For 14 crystals of three elements, the mean nearest-neighbour distance and minimum direct gap were calculated with BLYP using VASP, and the results are collected in the table below. The mean atomic mass requires no calculation. It is obtained from the formula of each crystal.

| crystal | structure | mean nearest-neighbour distance (Å) | minimum direct gap (eV) | mean atomic mass (u) |
|---|---|---|---|---|
| Al3InO6 | R3 | 1.92 | 3.5 | 29.2 |
| YAlO3 | Cc | 1.85 | 3.8 | 32.8 |
| Al3BiO6 | R3 | 1.95 | 2.9 | 38.6 |
| Al4SbAs3 | P-43m | 2.56 | 0.8 | 56.8 |
| Si2GeO6 | C222 | 1.64 | 4.3 | 25.0 |
| MgSiP2 | I-42d | 2.37 | 1.7 | 28.6 |
| SnSiO4 | F-43m | 1.68 | 2.6 | 35.1 |
| Mg4CdS5 | R3m | 2.50 | 2.2 | 37.0 |
| Li9Bi2Sb | Immm | 2.89 | 0.7 | 50.2 |
| BaZrO3 | cubic perovskite | 2.32 | 3.4 | 55.3 |
| PbTiO3 | cubic perovskite | 2.17 | 1.7 | 60.6 |
| Mg3BeTe4 | P-43m | 2.66 | 2.3 | 74.0 |
| SnPbO3 | cubic perovskite | 2.26 | 1.6 | 74.8 |
| NaBeAs | P6_3/mmc | 2.55 | 1.3 | 35.6 |

The minimum direct gap ranges from 0.7 eV for Li9Bi2Sb to 4.3 eV for Si2GeO6. Crystals with a larger minimum direct gap tend to have a smaller mean nearest-neighbour distance, although the relation is not strict. Mg3BeTe4 departs from this tendency: its minimum direct gap is larger than that of SnPbO3 (2.3 eV against 1.6 eV), yet its mean nearest-neighbour distance is larger (2.66 Å against 2.26 Å). Separating the 8 crystals that contain oxygen from the remainder gives mean values of the minimum direct gap of 3.0 eV and 1.5 eV, respectively.